## Comparing shear modulus, band gap and elastic constant C13 among crystals of space group I-4

For 13 crystals of space group I-4, we collect here the shear modulus, band gap and elastic constant C13 as calculated with PBE using the unnamed code. Band gaps calculated with PBE are usually smaller than measured ones.

| crystal | shear modulus (GPa) | band gap (eV) | C13 (GPa) |
|---|---|---|---|
| Hf2SiGeO8 | 93.0 | 4.4 | 135.07 |
| Zr2SiGeO8 | 87.0 | 4.0 | 131.27 |
| GeSn5N8 | 46.4 | 0.2 | 69.21 |
| Zn4SiGeO8 | 42.1 | 2.2 | 104.63 |
| AlCuSiSe4 | 26.5 | 1.7 | 30.14 |
| Ga2HgS4 | 21.1 | 1.5 | 29.76 |
| LiIn2CuS4 | 21.0 | 0.7 | 41.21 |
| ZnAlInSe4 | 19.9 | 1.5 | 23.35 |
| AlGaAg2Te4 | 16.8 | 0.6 | 34.62 |
| GaInCdSe4 | 16.5 | 1.1 | 21.01 |
| ScPO4 | 15.3 | 5.2 | 41.98 |
| ZnHgSiTe4 | 14.0 | 1.1 | 20.70 |
| Li2CdSiTe4 | 10.9 | 1.7 | 21.73 |

At one end of the range sits Hf2SiGeO8, with a shear modulus of 93.0 GPa. At the other end is Li2CdSiTe4, with 10.9 GPa. The elastic constant C13 and the shear modulus tend to rise together, with a higher elastic constant C13 generally accompanied by a higher shear modulus. Still, there are departures from the trend, such as ScPO4 and Ga2HgS4. Here ScPO4 has the higher elastic constant C13, at 41.98 GPa against 29.76 GPa, while its shear modulus is lower, at 15.3 GPa against 21.1 GPa. Taken as a group, the 4 crystals that contain germanium show a mean shear modulus of 67.1 GPa. For the remaining crystals the mean is 18.0 GPa.